Change in volume per atom and density of states near the Fermi level for a set of mercury-doped crystals

This table gives calculated values of change in volume per atom and density of states near the Fermi level for 11 mercury-doped crystals. The calculations were done with PBE in VASP 6.6.1.

| crystal | crystal structure | defect | change in volume (%) | DOS within 0.4 eV of the Fermi level (states/eV per atom) |
|---|---|---|---|---|
| Al | fcc | Hg-doped, cell of 27 atoms | 1.938 | 0.4 |
| GaIn2SbAs2 | P3m1 | Hg-doped, cell of 24 atoms | −0.550 | 0.1 |
| Al3Cu2 | P-3m1 | Hg-doped, +1.6% biaxial strain in the (0001) plane, cell of 45 atoms | 0.381 | 0.3 |
| Mg2AgPd | Cmmm | Hg-doped, +1.2% biaxial strain in the (110) plane, cell of 32 atoms | 0.343 | 0.3 |
| GaCoCuAs | Pmn2_1 | Hg-doped, cell of 32 atoms | 1.576 | 0.5 |
| GaInAsN | R3m | Hg-doped, cell of 28 atoms | 0.293 | 0.1 |
| Zn2Ag3 | R-3m | Hg-doped, cell of 35 atoms | 1.401 | 0.3 |
| InPt5As | P4/mmm | Hg-doped, cell of 28 atoms | 0.217 | 0.3 |
| NbAl2Ni | I-4m2 | Hg-doped, cell of 36 atoms | 1.164 | 0.8 |
| Al2Co | P2/m | Hg-doped, cell of 24 atoms | 1.898 | 0.5 |
| Mg3Au | P6_3/mmc | Hg-doped, cell of 32 atoms | 0.984 | 0.3 |

There is a tendency here: the larger the change in volume per atom, the higher the density of states near the Fermi level. It does not hold for every pair. Not every pair follows this. The density of states near the Fermi level of Hg-doped Al (0.4 states/eV per atom) is lower than that of Hg-doped NbAl2Ni (0.8 states/eV per atom), even though Hg-doped Al has a larger change in volume per atom, 1.938 % against 1.164 %.

The 3 crystals that contain indium have a mean change in volume per atom of −0.013 %, while the rest have a mean of 1.211 %. Of the crystals in the table, Hg-doped Al has the largest change in volume per atom, at 1.938 %, and Hg-doped GaIn2SbAs2 has the smallest, at −0.550 %.